The table below lists the electron affinity and minimum direct gap of 17 films that contain silicon. I calculated all values with r2SCAN in the unnamed code.

| crystal | crystal structure | film | electron affinity (eV) | minimum direct gap (eV) |
|---|---|---|---|---|
| SiGe2Sn(100) | Pmn2_1 | 6.2 Å, H-capped | 3.181 | 1.638 |
| Zn2SiO4(010) | Pbam | 4.7 Å | 3.076 | 2.172 |
| Ag2SiTe3(010) | Cmc2_1 | 11.4 Å | 4.242 | 1.024 |
| Cu2SiS3(100) | Cmc2_1 | 10.8 Å | 3.423 | 2.124 |
| Al2SiGeO7(010) | Cm | 3.9 Å | 4.110 | 1.852 |
| WSiO4(110) | I4_1md | 6.5 Å | 4.330 | 0.576 |
| ThHfSi2O8(100) | I-4m2 | 6.9 Å | 2.724 | 4.751 |
| AlSiP3(001) | Pnma | 6.1 Å | 3.913 | 1.696 |
| Rb2SiI5Br(100) | I4mm | 7.9 Å | 4.948 | 1.061 |
| Si3Ge2(001) | C2/m | 5.4 Å, H-capped | 3.011 | 2.432 |
| SiO2(110) | rutile | 11.9 Å | 3.455 | 4.868 |
| CdSiBi2(110) | I-42d | 11.5 Å | 4.140 | 0.472 |
| MgSiP2(110) | I-42d | 8.1 Å | 4.232 | 1.323 |
| Si3As3N(0001) | P6_3/m | 3.8 Å | 3.587 | 2.487 |
| SiC(10-10) | wurtzite | 13.3 Å, H-capped | 2.118 | 3.415 |
| SiGeO4(100) | C2/m | 8.7 Å | 5.590 | 1.257 |
| MgSiO3(001) | C2/m | 16.7 Å | 2.808 | 3.481 |

The largest minimum direct gap in the table belongs to SiO2(110) (4.868 eV), the smallest to CdSiBi2(110) (0.472 eV). In most cases, the crystals whose electron affinity is larger are those whose minimum direct gap is smaller.

There are exceptions, such as SiO2(110) and Si3Ge2(001): SiO2(110) has the larger electron affinity (3.455 eV against 3.011 eV), yet its minimum direct gap is larger (4.868 eV against 2.432 eV). With electron affinity values of 3.423 eV and 3.455 eV, Cu2SiS3(100) and SiO2(110) are hard to tell apart by electron affinity. Their minimum direct gap separates them clearly, 2.124 eV against 4.868 eV.